Recorded below are the distance to the site's neighbours and change in volume per atom of 13 gallium-doped crystals. Every value was calculated with PBEsol using VASP.

| crystal | crystal structure | defect | mean distance to neighbours (Å) | change in volume (%) |
|---|---|---|---|---|
| Si2GeN4 | I-42d | Ga-doped, cell of 28 atoms | 1.900 | 2.116 |
| Ti3Si3N8 | P-6 | Ga-doped, cell of 28 atoms | 1.904 | -0.127 |
| AlIn3N4 | Pm | Ga-doped, cell of 32 atoms | 1.996 | 0.515 |
| TiZnO3 | R3c | Ga-doped, cell of 40 atoms | 2.010 | -0.222 |
| HfSiO4 | Cmmm | Ga-doped, cell of 24 atoms | 2.035 | 2.981 |
| Al2PbS4 | Cccm | Ga-doped, cell of 28 atoms | 2.290 | 0.049 |
| Al8CuPt3 | Cmmm | Ga-doped, cell of 24 atoms | 2.551 | 0.061 |
| AlInSbAs | P3m1 | Ga-doped, cell of 36 atoms | 2.597 | -0.079 |
| PtSn | NiAs type | Ga-doped, cell of 32 atoms | 2.779 | 0.799 |
| AlAg | Pm | Ga-doped, cell of 32 atoms | 2.848 | 0.103 |
| Al4Ag | P-6m2 | Ga-doped, cell of 40 atoms | 2.863 | 0.150 |
| YZn | CsCl type | Ga-doped, cell of 32 atoms | 3.048 | 0.049 |
| Y3TlC | Pm-3m | Ga-doped, cell of 40 atoms | 3.412 | -0.396 |

Of the crystals in the table, Ga-doped Y3TlC has the largest distance to the site's neighbours, at 3.412 Å, and Ga-doped Si2GeN4 the smallest, at 1.900 Å. Between distance to the site's neighbours and change in volume per atom the table reveals no consistent trend.

The distance to the site's neighbours hardly separates Ga-doped AlIn3N4 (1.996 Å) from Ga-doped HfSiO4 (2.035 Å), yet the change in volume per atom does, at 0.515 % and 2.981 %. For the 3 crystals that contain nitrogen, the mean distance to the site's neighbours comes to 1.933 Å. The remaining crystals average 2.643 Å.